Computed distance to the site's neighbours and change in volume per atom for a set of point defects in crystals that contain nitrogen

For 15 point defects in crystals that contain nitrogen, the distance to the site's neighbours and change in volume per atom were calculated with PET-OMAD-S using UPET, and the results are collected in the table below.

```
crystal     crystal structure                                        defect  mean distance to neighbours (Å)  change in volume (%)
Zr5HfN6                  C2/m                                       8.33% F                           2.4082                  1.14
ScN                      R-3m  25% O, +2% biaxial strain in the (111) plane                           2.2644                 −0.92
HfTi4N5                  R-3m                    Na-doped, cell of 40 atoms                           2.2481                 −0.39
ZrHfN2                 P4/mmm                    Ti-doped, cell of 32 atoms                           2.2454                 −0.84
HfTiCN                   P4mm                                      12.5% Zr                           2.2432                  0.25
NbVN2                   P-6m2                                        25% Zr                           2.2342                  1.57
NbMo3C2N2                P3m1                     B-doped, cell of 32 atoms                           2.2146                  0.57
HfTi3AlN3               P-3m1                                       5.56% O                           2.2132                  0.03
TiVCN                     R3m                                      14.3% Sn                           2.1697                  2.56
Ti4Nb2C3N3                 Pm                                       12.5% W                           2.1561                  0.43
ZrTi3N4                 Pm-3m                    Mo-doped, cell of 32 atoms                           2.1241                 −1.51
VMoN2                   P-3m1                     C-doped, cell of 36 atoms                           2.1019                  0.29
Ga5AsP2N2                 R3m                                      6.67% Mg                           1.9722                 −0.09
GaIn3N4                    Pm                    Al-doped, cell of 32 atoms                           1.9393                 −0.55
Ga3In5N8                  P-4                    Ge-doped, cell of 32 atoms                           1.9027                 −0.12
```

Of the crystals listed, TiVCN with 14.3% Sn has the largest change in volume per atom (2.56 %) and Mo-doped ZrTi3N4 the smallest (−1.51 %). The distance to the site's neighbours does not appear to follow the change in volume per atom in any consistent way here. For the 3 entries that contain vanadium, the mean change in volume per atom comes to 1.47 %. For all other entries it is −0.17 %.